## Comparing films that contain ruthenium by maximum atomic spin moment, mean nearest-neighbour distance and density of states near the Fermi level

Using VASP 6.6.1 and PBE, we calculated the maximum atomic spin moment, mean nearest-neighbour distance and density of states near the Fermi level for 10 films that contain ruthenium, and the table shows the results.

| crystal | crystal structure | film | max. spin moment of an atom (μB) | mean nearest-neighbour distance (Å) | DOS within 0.2 eV of the Fermi level (states/eV per atom) |
|---|---|---|---|---|---|
| CoRuSi2(100) | P2_1 | 13.8 Å | 0.66 | 2.325 | 0.50 |
| Fe3Ni5Ru2(110) | – | 9 Å, Ru at the surface | 2.74 | 2.493 | 1.07 |
| TiTaCoRu(110) | P4mm | 4.4 Å | 0.00 | 2.457 | 0.83 |
| FeRu(110) | – | 8 Å, Ru at the surface | 2.51 | 2.452 | 1.30 |
| Co4Ru(10-10) | – | 11 Å, Ru at the surface | 1.70 | 2.477 | 1.17 |
| Mn2RuSi(110) | F-43m | 4.1 Å | 3.89 | 2.494 | 0.73 |
| Al2CoPtRu2(110) | P4mm | 4.1 Å | 1.15 | 2.442 | 1.07 |
| CoRu(10-10) | P-3m1 | 6.9 Å | 1.77 | 2.481 | 1.34 |
| Fe2NiRu(110) | P4/mmm | 8.4 Å | 2.92 | 2.461 | 1.45 |
| Fe2Ru5(110) | – | 9 Å, Fe at the surface | 2.91 | 2.551 | 1.37 |

Here maximum atomic spin moment and mean nearest-neighbour distance go hand in hand. Where the maximum atomic spin moment is larger, the mean nearest-neighbour distance is usually larger too. The trend does not hold for FeRu(110) and Co4Ru(10-10). With 2.51 μB against 1.70 μB, FeRu(110) is the one whose maximum atomic spin moment is larger, but its mean nearest-neighbour distance is smaller (2.452 Å against 2.477 Å). The comparison of Al2CoPtRu2(110) with TiTaCoRu(110) also goes against the trend. The maximum atomic spin moment of Al2CoPtRu2(110) is larger (1.15 μB versus 0.00 μB), while its mean nearest-neighbour distance (2.442 Å) is smaller than that of TiTaCoRu(110) (2.457 Å). No crystal in the table exceeds the mean nearest-neighbour distance of Fe2Ru5(110), at 2.551 Å, and none falls below that of CoRuSi2(100), at 2.325 Å.